The density of states near the Fermi level, mean nearest-neighbour distance and work function of films with (100) faces

For this report I calculated the density of states near the Fermi level, mean nearest-neighbour distance and work function of 7 films with (100) faces, using PBE in VASP, and the results are gathered in the table below.

```
crystal          crystal structure                    film  DOS within 0.2 eV of the Fermi level (states/eV per atom)  mean nearest-neighbour distance (Å)  work function (eV)
Cu2AuPdSn2(100)               I4mm                   8.0 Å                                                        0.4                               2.6545                4.51
SnSb(100)                        –  9 Å, Sn at the surface                                                        0.4                               3.0282                4.28
Al2NiPt(100)                Pmn2_1                   4.1 Å                                                        0.5                               2.4874                4.70
Li3Mg2(100)                   C2/m                   7.2 Å                                                        0.6                               2.8648                3.39
CoPdAs(100)                   Pnma                  13.0 Å                                                        0.6                               2.3851                4.83
YSi(100)                      Cmcm                   6.4 Å                                                        1.0                               2.6849                3.72
Hf4CuAu(100)                  C2/m                   5.7 Å                                                        2.2                               2.7945                3.84
```

The mean nearest-neighbour distance is largest for SnSb(100), at 3.0282 Å, and smallest for CoPdAs(100), at 2.3851 Å. The data suggest that the mean nearest-neighbour distance tends to decrease as the work function increases, even if not every crystal follows this. SnSb(100) and YSi(100) are a case where the tendency fails, since SnSb(100) has the larger work function (4.28 eV compared with 3.72 eV) but a mean nearest-neighbour distance that is larger (3.0282 Å compared with 2.6849 Å).